### Calculated volume per atom and density of crystals that contain tantalum

The 10 crystals that contain tantalum in the table below are compared by their volume per atom and density, which were computed with VASP at the LDA level. The mean atomic mass is included for comparison, and it is obtained from the chemical formula rather than from the calculations. LDA usually gives volumes slightly smaller than measured, and therefore densities that are slightly too high. Whether all of these crystals can be made is not something these calculations can show, and some of them are purely hypothetical.

| crystal | structure | mean atomic mass (u) | volume per atom (Å³) | density (g/cm³) |
|---|---|---|---|---|
| TaNb5N6 | Cm | 61 | 10.506 | 9.61 |
| KNaTaNbO6 | R3 | 43 | 12.139 | 5.91 |
| Ti2TaMoSi4 | Pmm2 | 61 | 14.485 | 6.95 |
| TaVO4 | Pmn2_1 | 49 | 10.627 | 7.71 |
| TiTaSi4 | Pmma | 57 | 14.096 | 6.70 |
| TaVS5 | Pm | 56 | 19.448 | 4.78 |
| TaAl5 | R-3c | 53 | 15.708 | 5.57 |
| TaNbMo2S8 | P-6m2 | 60 | 17.706 | 5.64 |
| TaV2N3 | P-6m2 | 54 | 9.035 | 9.95 |
| TaMnAlCo | F-43m | 80 | 12.402 | 10.77 |

The volume per atom ranges from 9.035 Å³ for TaV2N3, which has the smallest volume per atom, up to 19.448 Å³ for TaVS5, which has the largest volume per atom. Crystals with a higher density tend to have a smaller volume per atom, although this is a general tendency and not a strict rule.

Ti2TaMoSi4 does not follow this trend, however: its density is higher than that of KNaTaNbO6 (6.95 g/cm³ against 5.91 g/cm³), yet its volume per atom, 14.485 Å³, is larger than the 12.139 Å³ of KNaTaNbO6. Density is the mean atomic mass divided by the volume per atom, so a larger volume per atom can be offset by heavier atoms. This is what happens for Ti2TaMoSi4: its average atomic mass is 61 u, compared with 43 u for KNaTaNbO6, which makes it the denser of the two even though its atoms take up more room. The crystals TaMnAlCo and TaNb5N6 break the pattern as well, since TaMnAlCo combines the higher density of the two (10.77 g/cm³ vs. 9.61 g/cm³) with a larger volume per atom (12.402 Å³ vs. 10.506 Å³). Although TaMnAlCo has the larger volume per atom, it is the denser of the two. This is because its atoms are heavier on average, at 80 u compared with 61 u for TaNb5N6, and density is the mean atomic mass divided by the volume per atom.